# Calculated density of states near the Fermi level, formation energy, density and volume per atom for crystals of space group I4/mmm

The table lists density of states near the Fermi level, formation energy, density and volume per atom for 10 crystals of space group I4/mmm. All values were calculated with LDA in Quantum ESPRESSO.

| crystal | DOS within 0.2 eV of the Fermi level (states/eV per atom) | formation energy (eV/atom) | density (g/cm³) | volume per atom (Å³) |
|---|---|---|---|---|
| KZn2Al2 | 0.457 | 0.098 | 3.664 | 20.29 |
| ZrTi2C3 | 0.134 | -0.852 | 5.757 | 10.72 |
| CaRh2Si2 | 0.309 | -1.048 | 6.296 | 15.93 |
| YNi2P2 | 0.291 | -1.154 | 6.689 | 13.32 |
| Ti2Nb2CN3 | 0.405 | -1.581 | 7.033 | 9.90 |
| YAg2 | 0.394 | -0.372 | 8.535 | 19.76 |
| HfPd2Si2 | 0.485 | -0.772 | 9.864 | 15.07 |
| Hf2TiC3 | 0.136 | -0.943 | 10.789 | 11.31 |
| Hf4TiN5 | 0.334 | -2.172 | 12.785 | 10.80 |
| TaAu2 | 0.675 | -0.035 | 19.188 | 16.58 |

- The volume per atom of KZn2Al2 is 20.29 Å³, the largest here. The volume per atom of Ti2Nb2CN3 is 9.90 Å³, the smallest here.
- A larger volume per atom mostly goes with a higher formation energy in this table.
- An example that breaks the trend is YNi2P2, whose volume per atom of 13.32 Å³ is larger than the 10.72 Å³ of ZrTi2C3, but whose formation energy of -1.154 eV/atom is lower than the -0.852 eV/atom of ZrTi2C3.
- Compare ZrTi2C3 with Hf4TiN5. Volume per atom: 10.72 Å³ and 10.80 Å³, nearly the same. Formation energy: -0.852 eV/atom and -2.172 eV/atom, clearly different.